Using VASP at the r2SCAN (shifted to the PBE0 gap) level, we computed the reflectance at 589 nm and refractive index at 193 nm of 9 crystals that contain copper. The table collects these results.

```
crystal             reflectance at 589 nm (%)  refractive index at 193 nm
GaInCu2S4 (I-42m)                        22.1                         3.0
CuSiSbS (R3m)                            28.6                         2.0
CdCu2SiSe4 (I-42m)                       23.5                         2.5
CdCu2GeSe4 (I-42m)                       28.8                         2.6
AlCuS2 (R3m)                             17.9                         2.8
CuSiAsS (R3m)                            26.9                         2.2
CuSiBiS (R3m)                            32.8                         2.1
CuSiPS (R3m)                             25.3                         2.7
GaCuSe2 (I-42d)                          26.4                         2.9
```

Compare the reflectance at 589 nm with the refractive index at 193 nm: where the first is higher, the second is usually lower. CdCu2GeSe4 and CuSiAsS go against this. The reflectance at 589 nm is higher for CdCu2GeSe4 (28.8 %) than for CuSiAsS (26.9 %), whereas the refractive index at 193 nm of CdCu2GeSe4, 2.6, is higher than that of CuSiAsS, 2.2. The reflectance at 589 nm is highest for CuSiBiS, at 32.8 %, and lowest for AlCuS2, at 17.9 %. CuSiSbS (28.6 %) and CdCu2GeSe4 (28.8 %) are close in reflectance at 589 nm, yet they stand well apart in refractive index at 193 nm, at 2.0 and 2.6. The series CuSiPS 25.3 %, CuSiAsS 26.9 %, CuSiSbS 28.6 %, CuSiBiS 32.8 % changes only one element, taken from successive rows of the same group, and the reflectance at 589 nm grows every time.